### Comparing densities of states near the Fermi level across crystals of three elements

Here we look at 14 crystals of three elements. Their densities of states near the Fermi level were calculated with PBE+D4, using CP2K 2026.2, and are given in the table. Only the mean atomic mass is not a calculated result here. It follows from the formula alone.

\begin{tabular}{lrrr}
\hline
crystal & structure & DOS within 0.2 eV of the Fermi level (states/eV per atom) & mean atomic mass (u) \\
\hline
KNaBr3 & R-3c & 1.22 & 60.36 \\
LiAgF3 & R3c & 0.56 & 34.36 \\
Cu2NCl & C2 & 0.42 & 44.14 \\
AlBP2 & P-3m1 & 0.31 & 24.93 \\
Li2CuAs & Heusler & 0.30 & 38.09 \\
SrAuSi3 & I4mm & 0.25 & 73.77 \\
Al2CuAg & Pmm2 & 0.24 & 56.34 \\
CsTlBr3 & cubic perovskite & 0.23 & 115.40 \\
CuBiO2 & P4mm & 0.18 & 76.13 \\
Hg2PCl & P3m1 & 0.15 & 116.90 \\
GaInO2 & R3m & 0.12 & 54.14 \\
Hg2PBr & R3m & 0.11 & 128.01 \\
In3AsN2 & Imm2 & 0.10 & 74.57 \\
Bi2TeO2 & I4/mmm & 0.06 & 115.51 \\
\hline
\end{tabular}

Most of the time, the crystals whose density of states near the Fermi level is higher are the ones whose mean atomic mass is lower. KNaBr3 and Li2CuAs depart from this pattern. The density of states near the Fermi level is higher for KNaBr3 (1.22 states/eV per atom) than for Li2CuAs (0.30 states/eV per atom), yet the mean atomic mass of KNaBr3, at 60.36 u, is higher than the 38.09 u found for Li2CuAs. The density of states near the Fermi level ranges from 0.06 states/eV per atom for Bi2TeO2 up to 1.22 states/eV per atom for KNaBr3. The 3 crystals that contain bromine have a mean density of states near the Fermi level of 0.52 states/eV per atom, compared with 0.24 states/eV per atom for the others.